## Table of maximum atomic spin moment and gap between filled and empty levels for point defects in crystals that contain nitrogen

Maximum atomic spin moment and gap between filled and empty levels were calculated for 9 point defects in crystals that contain nitrogen with PBEsol in GPAW and are collected below. Before the runs, all structures had been relaxed with r2SCAN.

| crystal | crystal structure | defect | max. spin moment of an atom (μB) | gap between filled and empty levels (eV) |
|---|---|---|---|---|
| BN | – | C-doped, sheet, cell of 32 atoms | 0.18 | 0.538 |
| Si2Ge3SnN8 | Pm | 6.25% C | 0.23 | 0.279 |
| Al3Ga5N8 | P3m1 | Ga vacancy (site 5 of 5), cell of 47 atoms | 0.28 | 0.194 |
| Si3Ge3N8 | R3 | N vacancy (next to 1 Ge and 2 Si), cell of 27 atoms | 0.19 | 0.192 |
| CuPN2 | I-42d | Pt-doped, cell of 32 atoms | 0.49 | 0.058 |
| Si5GeN8 | Pm | 12.5% C | 0.23 | 0.037 |
| Ti2N2O | Cc | 25% C | 0.17 | 0.000 |
| Ge2SnN4 | Cc | 25% Fe | 3.11 | 0.000 |
| Ta3NbN4O4 | Cm | 25% C | 0.18 | 0.000 |

Gap between filled and empty levels and maximum atomic spin moment show no consistent trend here. The largest maximum atomic spin moment belongs to Ge2SnN4 with 25% Fe (3.11 μB) and the smallest to Ti2N2O with 25% C (0.17 μB).